### Table of maximum zone-centre phonon frequency without LO shift and volume per atom: crystals that contain strontium

The table below lists the maximum zone-centre phonon frequency without LO shift and volume per atom of 6 crystals that contain strontium, calculated at the SevenNet-0 level with SevenNet. The mean atomic mass is not a calculated result: it follows directly from the chemical formula.

| crystal | structure | mean atomic mass (u) | max. phonon at Γ, no LO shift (cm⁻¹) | volume per atom (Å³) |
|---|---|---|---|---|
| Sr2TiNbSe6 | P4/mmm | 78.98 | 191.8 | 26.593 |
| BaSrSnPbO6 | Pmm2 | 64.69 | 676.5 | 15.259 |
| Sr2SnPbO6 | P4/mmm | 59.71 | 684.2 | 14.825 |
| SrHfGa2O6 | R32 | 50.16 | 712.7 | 11.451 |
| Sr2MnSnO6 | I4/m | 44.49 | 636.8 | 12.680 |
| SrSO3 | P2_1/m | 33.54 | 908.9 | 14.562 |

- The largest volume per atom belongs to Sr2TiNbSe6 (26.593 Å³) and the smallest to SrHfGa2O6 (11.451 Å³).
- The data suggest that the mean atomic mass is generally higher for crystals with a larger volume per atom.
- Compare SrSO3 with SrHfGa2O6: volume per atom 14.562 Å³ against 11.451 Å³, mean atomic mass 33.54 u against 50.16 u. Here the larger volume per atom comes with a lower mean atomic mass, contrary to the tendency.
- The volume per atom hardly differs between Sr2SnPbO6 and SrSO3 (14.825 Å³, 14.562 Å³), whereas the mean atomic mass does (59.71 u, 33.54 u).